**Table of mean nearest-neighbour distance and surface energy for films with (10-10) faces**

The table below lists 9 films with (10-10) faces with their mean nearest-neighbour distance and surface energy, all calculated with PET-OMAD-S+D3(BJ) in UPET 0.3.1.

| crystal | crystal structure | film | mean nearest-neighbour distance (Å) | surface energy (J/m²) |
|---|---|---|---|---|
| CdS(10-10) | wurtzite | 10.7 Å | 2.457 | 0.60 |
| ZnS(10-10) | wurtzite | 16.4 Å | 2.270 | 0.75 |
| GaAs(10-10) | wurtzite | 3.5 Å | 2.405 | 0.75 |
| SrNiO3(10-10) | P6_3mc | 9.3 Å | 1.993 | 0.99 |
| Al6SbAs3P2(10-10) | P31m | 6.0 Å | 2.381 | 1.08 |
| AlP(10-10) | wurtzite | 6.6 Å | 2.293 | 1.15 |
| AlInO3(10-10) | P6_3/mmc | 5.6 Å | 1.891 | 1.31 |
| GaN(10-10) | wurtzite | 11.0 Å | 1.887 | 2.15 |
| AlN(10-10) | wurtzite | 8.1 Å | 1.820 | 2.72 |

AlN(10-10) sits at the low end with a mean nearest-neighbour distance of 1.820 Å, and CdS(10-10) at the high end with 2.457 Å. The mean nearest-neighbour distance and the surface energy tend to move in opposite directions in this table. Compare Al6SbAs3P2(10-10) with ZnS(10-10): at 2.381 Å against 2.270 Å, the mean nearest-neighbour distance of Al6SbAs3P2(10-10) is larger, while its surface energy of 1.08 J/m² is higher than the 0.75 J/m² of ZnS(10-10).